### Calculated mean nearest-neighbour distance and band gap for sheets that contain indium

This report covers 13 sheets that contain indium. Their mean nearest-neighbour distance and band gap were obtained from PBEsol calculations carried out with GPAW 26.7.0.

```
crystal         mean nearest-neighbour distance (Å)  band gap (eV)
Al3In3Te2Se4                                   2.53          1.546
In4Te3S3                                       2.65          0.000
In4Se3S                                        2.59          1.739
In2Sb2Te3S3                                    2.70          0.217
Ga2InSe2S                                      2.44          1.925
InSb2Se4Br                                     2.69          1.173
GaIn2Bi3Te3Se6                                 2.81          0.694
Al3GaIn2Te3Se6                                 2.53          0.621
Al5InTe3Se3                                    2.53          1.778
In2Te5                                         2.80          1.070
Al3GaIn2Se6                                    2.47          2.067
GaInCl6                                        2.40          3.982
GaIn3Te3Se                                     2.68          0.936
```

In the band gap column the two ends are GaInCl6 and In4Te3S3: GaInCl6 has the largest band gap with 3.982 eV, and In4Te3S3 the smallest band gap with 0.000 eV. There is a tendency in the table: a larger band gap mostly comes with a smaller mean nearest-neighbour distance. An example that breaks the trend is InSb2Se4Br, which has a larger band gap than Al3GaIn2Te3Se6 (1.173 eV and 0.621 eV) but a mean nearest-neighbour distance that is larger (2.69 Å and 2.53 Å). If we split the table into the 8 crystals that contain tellurium and the rest, the mean band gap comes out at 0.858 eV and 2.177 eV respectively.